### Calculated substitution energy, change in volume per atom and distance to the site's neighbours of point defects in crystals that contain scandium

Below are 6 point defects in crystals that contain scandium. Their substitution energy, change in volume per atom and distance to the site's neighbours were computed at the PET-OMat-S level with UPET.

```
crystal    crystal structure                      defect  substitution energy (eV)  change in volume (%)  mean distance to neighbours (Å)
ScAl2GaN4               P3m1  Zn-doped, cell of 32 atoms                      3.65                 1.022                            2.068
ScAlO3                   R3c  Ga-doped, cell of 40 atoms                      3.13                 1.317                            2.015
ScCd3               P6_3/mmc  Ta-doped, cell of 24 atoms                      2.50                −1.515                            3.086
ScVSi2S2                P4mm  Cr-doped, cell of 24 atoms                      1.20                 0.063                            2.582
Y2ScInN4               I-4m2  Ge-doped, cell of 32 atoms                      0.83                 0.012                            2.346
ScAlCl6                  R-3  Ti-doped, cell of 32 atoms                     −0.46                 0.920                            2.410
```

The distance to the site's neighbours ranges from 2.015 Å for Ga-doped ScAlO3 to 3.086 Å for Ta-doped ScCd3. So Ta-doped ScCd3 has the largest value, and Ga-doped ScAlO3 has the smallest. There is a general trend between the change in volume per atom and the distance to the site's neighbours. It is not strict, but a larger change in volume per atom mostly means a smaller distance to the site's neighbours. Cr-doped ScVSi2S2 and Ge-doped Y2ScInN4 run against this tendency. Although Cr-doped ScVSi2S2 has the larger change in volume per atom (0.063 %, compared with 0.012 % for Ge-doped Y2ScInN4), its distance to the site's neighbours of 2.582 Å is larger than the 2.346 Å of Ge-doped Y2ScInN4.

The defects have no net charge. Atoms removed or added are exchanged with the pure elements.